This table collects calculated effective electron mass and energy above the bulk for 10 sheets that contain selenium, obtained with PBE+D3(BJ) in GPAW.

```json
[
  {"crystal": "In4TeSe2S", "form": "single layer", "electron mass (mₑ)": 0.2, "energy above the bulk (J/m²)": 0.30},
  {"crystal": "GaSe", "form": "2 layers", "electron mass (mₑ)": 0.1, "energy above the bulk (J/m²)": 0.30},
  {"crystal": "ZrSnSe3S", "form": "2 layers", "electron mass (mₑ)": 0.6, "energy above the bulk (J/m²)": 0.39},
  {"crystal": "WMoSe4", "form": "3 layers", "electron mass (mₑ)": 0.7, "energy above the bulk (J/m²)": 0.60},
  {"crystal": "Ga3InSe4", "form": "2 layers", "electron mass (mₑ)": 0.1, "energy above the bulk (J/m²)": 0.30},
  {"crystal": "Bi2Sb2Te2Se3S", "form": "single layer", "electron mass (mₑ)": 0.1, "energy above the bulk (J/m²)": 0.40},
  {"crystal": "MoSe2", "form": "5 layers", "electron mass (mₑ)": 0.7, "energy above the bulk (J/m²)": 0.58},
  {"crystal": "WMoTeSe3", "form": "single layer", "electron mass (mₑ)": 0.5, "energy above the bulk (J/m²)": 0.58},
  {"crystal": "ZrSeS", "form": "3 layers", "electron mass (mₑ)": 0.4, "energy above the bulk (J/m²)": 0.46},
  {"crystal": "Sn2SeS3", "form": "single layer", "electron mass (mₑ)": 0.4, "energy above the bulk (J/m²)": 0.33}
]
```

Averaged over the 3 crystals that contain molybdenum, the effective electron mass is 0.6 mₑ. The remaining crystals average 0.3 mₑ. Crystals with a higher energy above the bulk tend to have a larger effective electron mass. Bi2Sb2Te2Se3S has a higher energy above the bulk than In4TeSe2S, 0.40 J/m² against 0.30 J/m². Its effective electron mass is nevertheless smaller, 0.1 mₑ against 0.2 mₑ.